# Minimum direct gaps of crystals of two elements

The table lists the minimum direct gaps of 6 crystals of two elements, calculated with LDA in GPAW 26.7.0 with local orbitals. The crystal structures had been relaxed with HSE06 beforehand. The column of mean atomic mass is derived from the formula and is not a result of the calculations.

```
crystal    structure  mean atomic mass (u)  minimum direct gap (eV)
BeO         P4_2/mnm                 12.51                      7.3
MgS         wurtzite                 28.18                      3.1
CaS         P6_3/mmc                 36.07                      2.8
GaN      zinc blende                 41.87                      1.9
BeTe     zinc blende                 68.31                      3.6
InP         wurtzite                 72.90                      0.5
```

The mean atomic mass tends to fall as the minimum direct gap rises. Compare BeTe with CaS: the minimum direct gap is 3.6 eV and 2.8 eV, so BeTe has the larger minimum direct gap. The mean atomic mass of BeTe (68.31 u) is nevertheless higher than that of CaS (36.07 u). In the table, BeO has the largest minimum direct gap, at 7.3 eV, and InP has the smallest minimum direct gap, at 0.5 eV.